## Net spin moment per atom and formation energy of crystals of four elements

Here we present net spin moment per atom and formation energy for 17 crystals of four elements, all calculated with PBEsol in Quantum ESPRESSO. Calculations of this kind do not show whether all of these crystals can be made, and some of them exist only on paper.

| crystal | net moment per atom (μB) | formation energy (eV/atom) |
|---|---|---|
| CoNi2Cu2Rh (Pmm2) | 0.624 | 0.096 |
| Mn2FeNi12Pt (Pmmm) | 1.074 | -0.070 |
| MnFe2Co5Pt4 (Pmmm) | 1.532 | -0.101 |
| Fe2CoNi4Pt (Pmm2) | 1.308 | -0.109 |
| MnFeNi5Pt (Imma) | 1.225 | -0.137 |
| CoRu3Si2Ge2 (Pm) | 0.071 | -0.410 |
| ZnCr4CuSe8 (F-43m) | 0.788 | -0.492 |
| La2Mn3Ir3Ge4 (P2/m) | 0.560 | -0.500 |
| Mn3Co3AsP2 (P-6) | 1.024 | -0.540 |
| Al2FeBiO6 (R3) | 0.500 | -2.089 |
| LiMnPO4 (P-42c) | 0.714 | -2.142 |
| BaAl2RuO6 (P2_1/m) | 0.200 | -2.187 |
| SrTiFe2O6 (R3) | 0.000 | -2.214 |
| CaTiFe2O6 (R3) | 0.000 | -2.243 |
| Na2Ta3MnO8 (R3m) | 0.162 | -2.263 |
| BaHfFe2O6 (R3) | 0.000 | -2.276 |
| Ta2NbVO8 (Cmm2) | 0.269 | -2.689 |

As a general tendency, the formation energy is higher in crystals whose net spin moment per atom is larger. For LiMnPO4 and CoRu3Si2Ge2 the pattern is reversed: LiMnPO4 leads in net spin moment per atom (0.714 μB against 0.071 μB), yet its formation energy is lower (-2.142 eV/atom against -0.410 eV/atom). MnFeNi5Pt and CoNi2Cu2Rh do not follow the tendency either, since MnFeNi5Pt has the larger net spin moment per atom (1.225 μB vs. 0.624 μB) while its formation energy is lower than that of CoNi2Cu2Rh (-0.137 eV/atom vs. 0.096 eV/atom). The mean net spin moment per atom comes to 1.285 μB across the 4 crystals that contain platinum, and to 0.378 μB across the others.